### Films with (110) faces: calculated ionisation energy and minimum direct gap

We calculate the ionisation energy and minimum direct gap of 10 films with (110) faces with HSE06@PBE in GPAW, and the table below gives the results. A relaxation with LDA provides the crystal structures for these calculations.

| crystal | crystal structure | film | ionisation energy (eV) | minimum direct gap (eV) |
|---|---|---|---|---|
| KNa2TlH4(110) | – | 10 Å, Tl at the surface | 3.797 | 2.190 |
| SrO(110) | rock salt | 9.0 Å | 4.263 | 3.011 |
| GaSb(110) | zinc blende | 8.6 Å | 4.774 | 1.596 |
| Al2Ga3N5(110) | – | 8 Å, Al at the surface | 6.217 | 3.276 |
| CsCl(110) | CsCl type | 8.4 Å | 6.413 | 5.631 |
| AlN(110) | zinc blende | 18.5 Å | 6.576 | 4.278 |
| Ta2O5(110) | Cmmm | 11.0 Å | 7.687 | 4.792 |
| SrF2(110) | fluorite | 10.0 Å | 8.218 | 7.479 |
| In2Si2O7(110) | C2/m | 10.3 Å | 8.665 | 4.578 |
| CdF2(110) | fluorite | 7.5 Å | 9.044 | 5.373 |

We see minimum direct gap and ionisation energy move together in most rows: a crystal with a larger minimum direct gap usually has a higher ionisation energy. CsCl(110) and In2Si2O7(110) go against this tendency. The minimum direct gap of CsCl(110) is larger (5.631 eV against 4.578 eV), yet its ionisation energy is lower (6.413 eV against 8.665 eV). The minimum direct gap is largest for SrF2(110), at 7.479 eV, and smallest for GaSb(110), at 1.596 eV.